**The minimum direct gaps of crystals of space group Imm2 that contain germanium**

In the following table I have gathered the minimum direct gaps of 9 crystals of space group Imm2 that contain germanium, which were obtained from GLLB-SC calculations carried out in GPAW 26.7.0. For the structures, I used geometries that had been relaxed earlier with PBE. The column for mean atomic mass follows from the formula alone and is therefore not a calculated result.

| crystal | mean atomic mass (u) | minimum direct gap (eV) |
|---|---|---|
| SiGeC14 | 16.8 | 2.35 |
| HfGeSn2O8 | 51.4 | 3.51 |
| Si3Ge3N8 | 29.6 | 3.81 |
| Si5Ge | 35.5 | 1.51 |
| SiGe | 50.4 | 1.53 |
| HfTi2GeO8 | 39.6 | 3.50 |
| SiGe5 | 65.2 | 0.40 |
| Zr2HfGeO8 | 46.8 | 4.63 |
| Ge2N2O | 37.9 | 4.50 |

For these crystals, the minimum direct gap and the mean atomic mass vary without any clear connection to each other. Taking only the 4 crystals that contain oxygen, the mean minimum direct gap is 4.04 eV, while for the remaining crystals it is 1.92 eV. The two ends of the range of minimum direct gap are Zr2HfGeO8, with the largest minimum direct gap of 4.63 eV, and SiGe5, with the smallest minimum direct gap of 0.40 eV.